This table collects calculated minimum direct gap, electron affinity and ionisation energy for 16 films with (010) faces, obtained with PBE+D3(BJ) as implemented in SIESTA. Before these calculations, all structures had been relaxed with PBE.

```json
[
  {"crystal": "GaInS3(010)", "crystal structure": "Cm", "film": "3.8 Å", "minimum direct gap (eV)": 2.5, "electron affinity (eV)": 3.6, "ionisation energy (eV)": 5.9},
  {"crystal": "Al4SbAsP2(010)", "crystal structure": "Cm", "film": "4.1 Å", "minimum direct gap (eV)": 2.1, "electron affinity (eV)": 3.5, "ionisation energy (eV)": 5.5},
  {"crystal": "Al3BP4(010)", "crystal structure": "Cm", "film": "3.7 Å", "minimum direct gap (eV)": 1.9, "electron affinity (eV)": 3.8, "ionisation energy (eV)": 5.6},
  {"crystal": "Ga2S3(010)", "crystal structure": "Cc", "film": "9.8 Å", "minimum direct gap (eV)": 1.9, "electron affinity (eV)": 4.2, "ionisation energy (eV)": 6.1},
  {"crystal": "SiGeN2O(010)", "crystal structure": "Cm", "film": "7.5 Å", "minimum direct gap (eV)": 1.5, "electron affinity (eV)": 5.0, "ionisation energy (eV)": 6.4},
  {"crystal": "In5As2P3(010)", "crystal structure": "Cm", "film": "8.6 Å", "minimum direct gap (eV)": 1.2, "electron affinity (eV)": 3.8, "ionisation energy (eV)": 5.0},
  {"crystal": "AlGa2Sb2As(010)", "crystal structure": "Imm2", "film": "4.3 Å", "minimum direct gap (eV)": 1.2, "electron affinity (eV)": 3.6, "ionisation energy (eV)": 4.8},
  {"crystal": "Ga5Sb2As3(010)", "crystal structure": "Cm", "film": "8.4 Å", "minimum direct gap (eV)": 1.1, "electron affinity (eV)": 3.7, "ionisation energy (eV)": 4.7},
  {"crystal": "Ga3AlAs4(010)", "crystal structure": "Cm", "film": "10.2 Å", "minimum direct gap (eV)": 1.1, "electron affinity (eV)": 4.0, "ionisation energy (eV)": 4.9},
  {"crystal": "Sb4Te5Se(010)", "crystal structure": "Cm", "film": "8.5 Å", "minimum direct gap (eV)": 1.0, "electron affinity (eV)": 3.9, "ionisation energy (eV)": 4.8},
  {"crystal": "Ga2InN3(010)", "crystal structure": "Cm", "film": "10.0 Å", "minimum direct gap (eV)": 1.0, "electron affinity (eV)": 4.3, "ionisation energy (eV)": 5.2},
  {"crystal": "GaIn2Sb2As(010)", "crystal structure": "Cm", "film": "9.0 Å", "minimum direct gap (eV)": 0.9, "electron affinity (eV)": 3.7, "ionisation energy (eV)": 4.6},
  {"crystal": "CuAgS(010)", "crystal structure": "Cmcm", "film": "13.7 Å", "minimum direct gap (eV)": 0.8, "electron affinity (eV)": 4.3, "ionisation energy (eV)": 4.8},
  {"crystal": "GaAlSb2(010)", "crystal structure": "Pmc2_1", "film": "15.2 Å", "minimum direct gap (eV)": 0.8, "electron affinity (eV)": 3.8, "ionisation energy (eV)": 4.5},
  {"crystal": "Al2GaAsP2(010)", "crystal structure": "Imm2", "film": "5.9 Å", "minimum direct gap (eV)": 0.7, "electron affinity (eV)": 4.8, "ionisation energy (eV)": 5.2},
  {"crystal": "Ca4LiGaAs4(010)", "crystal structure": "Cm", "film": "8.5 Å", "minimum direct gap (eV)": 0.5, "electron affinity (eV)": 3.0, "ionisation energy (eV)": 3.5}
]
```

Of all entries, GaInS3(010) has the largest minimum direct gap (2.5 eV) and Ca4LiGaAs4(010) the smallest (0.5 eV). On the whole, the ionisation energy follows the minimum direct gap, with a larger minimum direct gap usually accompanied by a higher ionisation energy. For Ga5Sb2As3(010) and Al2GaAsP2(010), the tendency is reversed. Although Ga5Sb2As3(010) has the larger minimum direct gap (1.1 eV against 0.7 eV), its ionisation energy of 4.7 eV is lower than that of Al2GaAsP2(010), 5.2 eV. Split by whether they contain sulfur, the crystals give mean values of minimum direct gap of 1.7 eV for the 3 that do and 1.2 eV for those that do not.